### Crystals of space group Cmmm, with calculated bulk modulus and transverse speed of sound

The table below gives bulk modulus and transverse speed of sound for 12 crystals of space group Cmmm, calculated with PET-OMAD-S using UPET 0.3.1.

\begin{tabular}{lrr}
\hline
crystal & bulk modulus (GPa) & transverse speed of sound (km/s) \\
\hline
V4C3O & 269.4 & 5.1 \\
ReW2O9 & 182.1 & 4.2 \\
Ti4Al3In & 109.2 & 3.6 \\
TaSbO5 & 131.4 & 3.4 \\
AlW & 202.0 & 2.7 \\
Al3Ag & 88.9 & 2.5 \\
AgMo & 194.4 & 2.3 \\
NaBiS2 & 43.3 & 2.2 \\
CaCuPt4 & 162.2 & 2.2 \\
BaLaAl8 & 57.1 & 2.1 \\
Li3BiSe4 & 46.9 & 2.1 \\
Pb3SeS2 & 51.8 & 1.7 \\
\hline
\end{tabular}

As a rule, the bulk modulus is higher where the transverse speed of sound is higher. This is a tendency, not a strict law. Ti4Al3In and AgMo are an example where the tendency fails: the transverse speed of sound of Ti4Al3In is higher (3.6 km/s against 2.3 km/s), and still its bulk modulus, 109.2 GPa, is lower than the 194.4 GPa found for AgMo. The same happens for Al3Ag and CaCuPt4. Although Al3Ag has a higher transverse speed of sound (2.5 km/s, against 2.2 km/s for CaCuPt4), its bulk modulus is lower, at 88.9 GPa compared with 162.2 GPa. Averaging the bulk modulus over the 3 crystals that contain oxygen gives 194.3 GPa. The same average over the other crystals gives 106.2 GPa. The bulk modulus ranges from 43.3 GPa for NaBiS2 to 269.4 GPa for V4C3O.